## Films with (110) faces: density of states near the Fermi level and net spin moment per atom

The 7 films with (110) faces in the table come with their density of states near the Fermi level and net spin moment per atom. These are PBE results from the unnamed code.

| crystal | crystal structure | film | DOS within 0.2 eV of the Fermi level (states/eV per atom) | net moment per atom (μB) |
|---|---|---|---|---|
| MnFeNi(110) | I4mm | 5.2 Å | 1.0 | 2.421 |
| Al2CoNi(110) | P4/mmm | 4.1 Å | 0.8 | 0.000 |
| MnCo2Pd(110) | P4mm | 7.8 Å | 0.9 | 1.945 |
| Fe2NiRu(110) | P4/mmm | 8.4 Å | 1.4 | 1.716 |
| FeCo2Pt(110) | – | 8 Å, Pt at the surface | 1.0 | 1.687 |
| SrEuO2(110) | P4/mmm | 7.7 Å | 0.7 | 1.732 |
| FeCoPd2(110) | Pmmm | 8.8 Å | 0.9 | 1.410 |

The largest net spin moment per atom in the table belongs to MnFeNi(110), at 2.421 μB. The smallest belongs to Al2CoNi(110), at 0.000 μB. In these crystals, density of states near the Fermi level and net spin moment per atom do not appear to be related in any clear way.